## Computed change in volume per atom, density of states near the Fermi level and substitution energy of point defects in crystals that contain molybdenum

This table records the calculated change in volume per atom, density of states near the Fermi level and substitution energy for 6 point defects in crystals that contain molybdenum. All calculations were done with PBE+D3(BJ) in VASP 6.6.1.

| crystal | crystal structure | defect | change in volume (%) | DOS within 0.4 eV of the Fermi level (states/eV per atom) | substitution energy (eV) |
|---|---|---|---|---|---|
| TaMoSe2S2 | P3m1 | Cl-doped, −1.5% biaxial strain in the (0001) plane, cell of 24 atoms | -1.17 | 0.43 | 0.60 |
| W3MoTe5Se3 | Pm | As-doped, cell of 24 atoms | -1.16 | 0.32 | 0.96 |
| TaMoTe2S2 | P-6m2 | Nb-doped, cell of 24 atoms | 0.17 | 0.53 | -0.37 |
| NbMoS4 | P-6m2 | As-doped, cell of 24 atoms | 0.20 | 0.40 | 2.24 |
| NbMo3S8 | Pmm2 | In-doped, cell of 24 atoms | 3.86 | 0.49 | 5.20 |
| TiMoSe4 | P-6m2 | Bi-doped, cell of 24 atoms | 5.39 | 0.56 | 4.11 |

The change in volume per atom ranged from -1.17 % for Cl-doped TaMoSe2S2 to 5.39 % for Bi-doped TiMoSe4, so these two crystals had the smallest and the largest change in volume per atom in the set. A higher substitution energy tended to go with a larger change in volume per atom in this set. Cl-doped TaMoSe2S2 did not follow this tendency. Its substitution energy was higher than that of Nb-doped TaMoTe2S2 (0.60 eV against -0.37 eV), yet its change in volume per atom was smaller, at -1.17 % against 0.17 %.

Defects carried no charge in these calculations. Their energies were referenced to the pure elements, which served as the source and sink of the exchanged atoms.